## Results for crystals that contain lead: elastic constant C13 and volume per atom

Using MACE 0.3.16 at the MACE-MPA-0 level, we obtain the elastic constant C13 and volume per atom of 18 crystals that contain lead, listed in the table.

| crystal | C13 (GPa) | volume per atom (Å³) |
|---|---|---|
| MgHgPb2As4 (I-4) | 40.31 | 30.4 |
| Ge2SnPb (R3m) | 23.19 | 30.3 |
| SnPb2S3 (P-3m1) | 41.22 | 26.5 |
| NiPb3P4 (I-42m) | 47.49 | 26.1 |
| GePb2C (P3m1) | 38.88 | 25.0 |
| Si6SnPb (P-42m) | 52.87 | 24.5 |
| ZnPb3S4 (R-3m) | 46.74 | 24.2 |
| Li6FePb2 (P-62m) | 11.11 | 19.5 |
| Fe2SnPb (P-6m2) | 47.87 | 18.9 |
| Pt6PbSb (P4/mmm) | 169.50 | 17.4 |
| ZnPdRuPb (P4mm) | 98.19 | 16.9 |
| HfAg2PbO4 (P-3m1) | 77.70 | 16.2 |
| Sr2HfPbO6 (P4/m) | 86.00 | 14.6 |
| SrHf2PbO6 (P4/mmm) | 89.64 | 14.3 |
| Sc2CdPbO6 (P-6m2) | 83.57 | 14.1 |
| Ta2AlRuPb4O12 (I4/mmm) | 115.99 | 13.0 |
| CaAl2PbO6 (P4/mmm) | 91.07 | 11.0 |
| TiAl2PbO6 (P4/mmm) | 105.70 | 10.4 |

Pt6PbSb has the highest elastic constant C13 in the table (169.50 GPa), and Li6FePb2 has the lowest elastic constant C13 (11.11 GPa). In most cases a higher elastic constant C13 comes with a smaller volume per atom.

A comparison of Pt6PbSb and Sc2CdPbO6 runs against this tendency. Pt6PbSb has the higher elastic constant C13 of the two (169.50 GPa against 83.57 GPa), while its volume per atom (17.4 Å³) is larger than that of Sc2CdPbO6 (14.1 Å³). For the 3 crystals that contain aluminium, the mean elastic constant C13 is 104.25 GPa, compared with 63.62 GPa for the rest. Calculations of this kind leave open whether each crystal can actually be made, and some of the crystals exist only on paper.